Crystals of the Cu3Au type: elastic constant C11, mean nearest-neighbour distance, Poisson's ratio and Debye temperature

Listed here are 18 crystals of the Cu3Au type together with their elastic constant C11, mean nearest-neighbour distance, Poisson's ratio and Debye temperature. The values were computed with r2SCAN in VASP 6.6.1.

| crystal | C11 (GPa) | mean nearest-neighbour distance (Å) | Poisson's ratio | elastic Debye temperature (K) |
|---|---|---|---|---|
| TiPt3 | 375.40 | 2.77 | 0.302 | 351.54 |
| ScPt3 | 319.26 | 2.82 | 0.301 | 326.72 |
| Pt3Sn | 298.79 | 2.85 | 0.364 | 255.36 |
| InPt3 | 288.73 | 2.84 | 0.354 | 264.06 |
| ZrPd3 | 276.02 | 2.83 | 0.306 | 369.96 |
| Ni3Sb | 265.09 | 2.61 | 0.341 | 374.06 |
| ScNi3 | 233.13 | 2.60 | 0.290 | 467.40 |
| Fe3Ge | 213.41 | 2.59 | 0.303 | 432.37 |
| ScAl3 | 193.98 | 2.89 | 0.175 | 642.97 |
| YNi3 | 184.30 | 2.71 | 0.311 | 369.93 |
| NiAu3 | 183.11 | 2.82 | 0.441 | 148.86 |
| Zr3Ga | 154.69 | 3.07 | 0.269 | 347.26 |
| ScGa3 | 146.52 | 2.88 | 0.276 | 337.17 |
| LuGa3 | 144.36 | 2.95 | 0.259 | 291.99 |
| MnAg3 | 120.54 | 2.89 | 0.352 | 245.99 |
| YIn3 | 97.36 | 3.26 | 0.298 | 224.38 |
| Mg3Sb | 72.10 | 3.16 | 0.301 | 287.02 |
| CaPb3 | 60.53 | 3.48 | 0.316 | 149.40 |

Of all entries, CaPb3 has the largest mean nearest-neighbour distance (3.48 Å) and Fe3Ge the smallest (2.59 Å). In general, the mean nearest-neighbour distance is smaller where the elastic constant C11 is higher. Compared with YNi3, Pt3Sn has a higher elastic constant C11, 298.79 GPa against 184.30 GPa. Its mean nearest-neighbour distance, however, is larger: 2.85 Å against 2.71 Å.